# Computed minimum optical phonon frequency and Young's modulus of crystals of space group Amm2

Calculated minimum optical phonon frequency and Young's modulus for 14 crystals of space group Amm2 are given in the table. The calculations used PET-OMat-S as implemented in UPET.

\begin{tabular}{lrr}
\hline
crystal & min. optical phonon at Γ (cm⁻¹) & Young's modulus (GPa) \\
\hline
Ta2W3CN4 & 77 & 485.57 \\
TiW2CN2 & 130 & 481.32 \\
TiCrMo2B4 & 195 & 455.89 \\
Fe5CoB6 & 162 & 369.84 \\
TaMoSi3Ge & 137 & 328.40 \\
FePtB2 & 141 & 197.69 \\
Co7Cu3 & 70 & 191.88 \\
HfTiOs2As2 & 23 & 155.80 \\
Zr3Ta3In4 & 50 & 150.90 \\
TiMn5Sn2 & 75 & 117.21 \\
Al3BSbAs2P & 81 & 116.22 \\
Si3Ge3SnC & 45 & 64.87 \\
Ga3InSb4 & 31 & 60.58 \\
Cu3Ag3Sn2 & 48 & 50.09 \\
\hline
\end{tabular}

- There is a general tendency for the Young's modulus to be higher in crystals whose minimum optical phonon frequency is higher, with some departures.
- This does not hold for FePtB2 and Ta2W3CN4. Although the minimum optical phonon frequency of FePtB2 is higher (141 cm⁻¹ compared with 77 cm⁻¹), its Young's modulus is lower (197.69 GPa compared with 485.57 GPa).
- Of the crystals listed, Ta2W3CN4 has the highest Young's modulus, at 485.57 GPa, while Cu3Ag3Sn2 has the lowest, at 50.09 GPa.
- Averaged over the 3 crystals that contain tin, the Young's modulus is 77.39 GPa. For the rest of the table the mean is 272.19 GPa.

Calculations of this kind do not establish whether all of these crystals can actually be made, and some of them exist only on paper.